Point defects in crystals that contain oxygen: maximum shift of a host atom and maximum gap near the Fermi level

For 14 point defects in crystals that contain oxygen, the table gives the maximum shift of a host atom and maximum gap near the Fermi level, as calculated with PBE in VASP.

\begin{tabular}{lrrrr}
\hline
crystal & crystal structure & defect & max. shift of a host atom (Å) & max. gap near the Fermi level (eV) \\
\hline
MgHf2ZnO6 & R3 & Hf vacancy (site 2 of 2), cell of 39 atoms & 2.963 & 4.246 \\
BaZrO3 & cubic perovskite & Ba vacancy, cell of 39 atoms & 0.110 & 3.352 \\
ZrSiO4 & I4\_1/a & Si-on-Zr antisite, cell of 24 atoms & 0.366 & 3.051 \\
Ba2Ta2O7 & Imma & Ba vacancy (4-fold site), cell of 43 atoms & 0.187 & 3.007 \\
Ba3CaNb2O9 & P-3m1 & Ca-on-Ba antisite (site 2 of 2), cell of 30 atoms & 0.120 & 2.755 \\
HfSnO4 & Cmmm & Hf-on-Sn antisite, +1.6\% biaxial strain in the (100) plane, cell of 24 atoms & 0.010 & 2.218 \\
ZrTi3O8 & P1 & O vacancy (site 8 of 8), cell of 23 atoms & 0.350 & 2.190 \\
BaTiO3 & P4mm & Ba vacancy, cell of 29 atoms & 0.111 & 2.030 \\
BaSrTi2O6 & P4/mmm & Ti vacancy, cell of 29 atoms & 0.228 & 1.667 \\
HfSn3O8 & P2/m & Li interstitial, cell of 25 atoms & 0.233 & 1.326 \\
ZnCdSnO4 & Pmma & Sn interstitial, cell of 29 atoms & 1.399 & 1.060 \\
ZrTi2Pb3O9 & Pmm2 & O vacancy (site 4 of 6), cell of 29 atoms & 0.225 & 0.967 \\
Mg3Zn2CdO6 & P3m1 & H interstitial, cell of 37 atoms & 0.392 & 0.555 \\
WO3 & ReO3 type & H interstitial, cell of 33 atoms & 0.005 & 0.229 \\
\hline
\end{tabular}

The largest maximum shift of a host atom belongs to the Hf vacancy in MgHf2ZnO6, at 2.963 Å. The smallest belongs to the H interstitial in WO3, at 0.005 Å. No clear link between maximum shift of a host atom and maximum gap near the Fermi level is visible here. For the 3 crystals that contain zinc, the maximum shift of a host atom averages 1.585 Å. For the remaining crystals it averages 0.177 Å.